We compute the Fermi velocity and mean nearest-neighbour distance of 20 crystals of space group R-3m with PBE, using VASP 6.6.1, and collect the results in the table below.

```
crystal,mean Fermi velocity (×10⁵ m/s),mean nearest-neighbour distance (Å)
Hf2SiO,3.54,2.42
TaVB2,4.54,2.20
Sn2PN,8.46,2.57
TaMoB2,5.20,2.25
V2CN,3.67,2.05
Sn2NCl,5.19,2.66
FeW3,4.64,2.68
ZrTaB2,6.81,2.35
HgSbSe2,6.65,2.95
Eu2TeO,1.46,2.79
NbMoN2,5.39,2.19
Zn2TeSe,5.86,2.75
Ti2C,2.86,2.11
Mn2HN,3.00,1.97
Eu2SeS,1.42,2.96
CoCu3,4.41,2.53
Co2SO,1.00,2.20
TiSi,3.95,2.70
RuMoN2,4.55,2.15
Cd2PCl,4.88,2.77
```

The entries do not reveal a consistent dependence of the mean nearest-neighbour distance on the Fermi velocity.